Minimum direct gaps of crystals that contain gallium

The minimum direct gaps given here for 7 crystals that contain gallium were obtained by calculation, using LDA as implemented in CP2K. The crystal structures had been relaxed with PBEsol before these calculations were made. The column with the mean atomic mass is derived from the formula of each crystal rather than calculated.

| crystal | structure | mean atomic mass (u) | minimum direct gap (eV) |
|---|---|---|---|
| GaAlSb2 | R3m | 85.06 | 0.24 |
| AlGa3In4N8 | P-4 | 50.47 | 0.62 |
| GaInP2 | Pmn2_1 | 61.62 | 0.77 |
| Sc3Ga2N5 | R-3m | 34.43 | 0.92 |
| Al2GaInP4 | R3m | 45.30 | 1.12 |
| GaP | zinc blende | 50.35 | 1.59 |
| YSc3Ga3In2N9 | P31m | 43.81 | 1.94 |

There is a tendency, with some exceptions, for the mean atomic mass to be lower in crystals where the minimum direct gap is larger. Not every pair follows the trend. GaP, whose minimum direct gap is larger than that of Sc3Ga2N5 (1.59 eV versus 0.92 eV), has a mean atomic mass of 50.35 u, which is higher than the 34.43 u found for Sc3Ga2N5. Of all crystals in the table, YSc3Ga3In2N9 has the largest minimum direct gap (1.94 eV) and GaAlSb2 the smallest (0.24 eV).